**Crystals with the spinel structure with their computed lattice parameter a, formation energy and density**

Listed are 17 crystals with the spinel structure together with their lattice parameter a, formation energy and density. The numbers come from calculations with PBEsol, run in Quantum ESPRESSO. No calculation is behind the mean atomic mass. It is fixed by the composition given in the formula.

| crystal | a (Å) | formation energy (eV/atom) | density (g/cm³) | mean atomic mass (u) |
|---|---|---|---|---|
| Al2NiO4 | 8.08 | -2.334 | 4.5 | 25.24 |
| Mg2SiO4 | 8.08 | -2.855 | 3.5 | 20.10 |
| ZnAl2O4 | 8.10 | -2.702 | 4.6 | 26.19 |
| MgAl2O4 | 8.11 | -3.056 | 3.5 | 20.32 |
| Li2WO4 | 8.43 | -2.259 | 5.8 | 37.39 |
| MnGa2O4 | 8.43 | -1.805 | 5.7 | 36.91 |
| CuRh2O4 | 8.48 | -0.716 | 7.3 | 47.62 |
| ZnIn2O4 | 8.91 | -1.596 | 6.7 | 51.29 |
| MgIn2O4 | 8.94 | -1.966 | 5.9 | 45.42 |
| Na2MoO4 | 9.10 | -2.097 | 3.6 | 29.42 |
| FeCo2S4 | 9.14 | -0.542 | 5.2 | 43.14 |
| Au2MoO4 | 9.30 | -0.685 | 9.1 | 79.13 |
| K2MoO4 | 9.88 | -2.121 | 3.3 | 34.02 |
| CaCo2S4 | 9.97 | -0.770 | 3.8 | 40.88 |
| MgAl2S4 | 10.15 | -1.238 | 2.6 | 29.50 |
| ZnAl2Se4 | 10.55 | -0.802 | 4.9 | 62.18 |
| Y2ZnSe4 | 11.35 | -1.496 | 5.1 | 79.87 |

With a lattice parameter a of 8.43 Å, MnGa2O4 is close to CuRh2O4 at 8.48 Å. Their formation energies are not close, though, at -1.805 eV/atom and -0.716 eV/atom. As a rough rule in this set, the larger the lattice parameter a, the higher the formation energy, with some pairs breaking the pattern.

There are exceptions, K2MoO4 among them. Its lattice parameter a (9.88 Å) is larger than that of CuRh2O4 (8.48 Å), while its formation energy (-2.121 eV/atom) is lower than that of CuRh2O4 (-0.716 eV/atom). Averaged over the 12 crystals that contain oxygen, the lattice parameter a is 8.65 Å, compared with 10.23 Å for the rest.